# Calculated density, volume per atom and formation energy of crystals that contain copper

For 11 crystals that contain copper, the following table gives the density, volume per atom and formation energy as calculated with PET-OMat-S in UPET.

```
crystal              density (g/cm³)  volume per atom (Å³)  formation energy (eV/atom)
Co3Cu3Sn2 (Pmm2)                9.28                 13.53                        0.08
InNiCuAg (F-43m)                9.33                 15.35                        0.07
Co10NiCu (P3m1)                 9.05                 10.89                        0.02
In2Ni3Cu (P-6m2)                9.07                 14.32                        0.01
Ni3Cu2AgSn2 (Pmm2)              9.36                 14.39                       -0.03
Ti2Cu (I4/mmm)                  5.73                 15.40                       -0.12
CdCuS2 (R3m)                    4.63                 21.51                       -0.32
Al2CuAgTe4 (I-4)                5.15                 29.68                       -0.35
Al8CoCuRu2 (P4/mmm)             4.55                 16.43                       -0.40
Al3CoCuRu (Amm2)                6.57                 12.82                       -0.52
La2Cu2I (P-6m2)                 6.37                 27.74                       -0.65
```

Where the density is higher, the formation energy is mostly higher too. The tendency does not hold for Al3CoCuRu and CdCuS2. With 6.57 g/cm³ against 4.63 g/cm³, Al3CoCuRu has the higher density, yet its formation energy is lower: -0.52 eV/atom against -0.32 eV/atom. Splitting the table, we find a mean density of 9.20 g/cm³ for the 4 crystals that contain nickel and of 6.04 g/cm³ for the rest. The density is highest for Ni3Cu2AgSn2, at 9.36 g/cm³, and lowest for Al8CoCuRu2, at 4.55 g/cm³.